## Table of cohesive energies for crystals of three elements

In the table, 6 crystals of three elements are given with their cohesive energies, which were obtained from AFQMC calculations in the unnamed code with VASP 6.6.1. The crystal structures had been relaxed with r2SCAN+rVV10 before these calculations. Unlike the other columns, the mean atomic mass follows directly from the formula.

```
crystal	cohesive energy (eV/atom)	mean atomic mass (u)
Mg3BeC8 (Immm)	5.294	14.8
AlSiS (R-3m)	4.512	29.0
AlSiTe (R-3m)	3.919	60.9
MgBeC4 (Cmmm)	5.392	13.6
B3PN2 (Cmcm)	5.857	15.2
SrPbO2 (P4mm)	4.599	81.7
```

Crystals with a higher mean atomic mass tend to have a lower cohesive energy. B3PN2 and Mg3BeC8 go against this. Although the mean atomic mass of B3PN2 (15.2 u) is higher than that of Mg3BeC8 (14.8 u), a higher cohesive energy is obtained for B3PN2: 5.857 eV/atom against 5.294 eV/atom. For B3PN2, a cohesive energy of 5.857 eV/atom is calculated, which is the highest in the table. The lowest cohesive energy is that of AlSiTe, 3.919 eV/atom.